### Band gaps in crystals of three elements

Below you find the band gaps of 12 crystals of three elements. None of these values were measured. They were calculated with PBE0 in VASP. The structures used here were not relaxed with the same method. They were relaxed beforehand with r2SCAN. The mean atomic mass was not computed by the program. It is simply worked out from the formula.

| crystal | structure | band gap (eV) | mean atomic mass (u) |
|---|---|---|---|
| Ga4SbP3 | Amm2 | 1.592 | 61.70 |
| NbTlPt | half-Heusler | 1.774 | 164.12 |
| BaCu2Se2 | I4/mmm | 1.912 | 84.47 |
| W2MoO9 | Cmmm | 1.978 | 50.64 |
| GaInP2 | R3m | 2.205 | 61.62 |
| FeSb2S4 | Pnma | 2.319 | 61.09 |
| Mg2TeSe | P3m1 | 3.284 | 63.80 |
| CsPbCl3 | cubic perovskite | 3.474 | 89.29 |
| Cs2SnSe3 | C2/m | 3.485 | 103.57 |
| Sr4IBr7 | Cm | 5.835 | 86.39 |
| Ca4IBr7 | Cm | 5.934 | 70.55 |
| HfGeO4 | P312 | 6.862 | 52.52 |

Next, compare the mean atomic mass with the band gap. In this table, the two show no clear relation. The band gap is largest for HfGeO4. Its value is 6.862 eV. The band gap is smallest for Ga4SbP3. Its value is 1.592 eV.